This page collects calculated Debye temperature, Poisson's ratio, mean nearest-neighbour distance and longitudinal speed of sound for 8 crystals that contain chlorine. The calculations used r2SCAN+D3(BJ) in GPAW.

| crystal | structure | elastic Debye temperature (K) | Poisson's ratio | mean nearest-neighbour distance (Å) | longitudinal speed of sound (km/s) |
|---|---|---|---|---|---|
| CsCl | CsCl type | 178 | 0.243 | 3.550 | 3.014 |
| CsCl | rock salt | 132 | 0.323 | 3.470 | 2.684 |
| RbCl | rock salt | 178 | 0.296 | 3.275 | 3.250 |
| KCl | rock salt | 248 | 0.282 | 3.104 | 4.207 |
| CsPbCl3 | cubic perovskite | 164 | 0.317 | 3.048 | 3.138 |
| AgCl | rock salt | 149 | 0.428 | 2.751 | 3.420 |
| Li3BrCl2 | I4/mmm | 380 | 0.217 | 2.517 | 5.000 |
| Li6IBrCl4 | Cmmm | 339 | 0.226 | 2.514 | 4.598 |

The mean nearest-neighbour distance and the longitudinal speed of sound tend to move in opposite directions. Compare CsCl (CsCl type) (mean nearest-neighbour distance 3.550 Å, longitudinal speed of sound 3.014 km/s) with CsCl (rock salt) (mean nearest-neighbour distance 3.470 Å, longitudinal speed of sound 2.684 km/s). Here the crystal with the larger mean nearest-neighbour distance has the higher longitudinal speed of sound. In the series KCl 3.104 Å, RbCl 3.275 Å, CsCl (rock salt) 3.470 Å, each heavier element gives a larger value of mean nearest-neighbour distance. The mean nearest-neighbour distance ranges from 2.514 Å for Li6IBrCl4 to 3.550 Å for CsCl (CsCl type).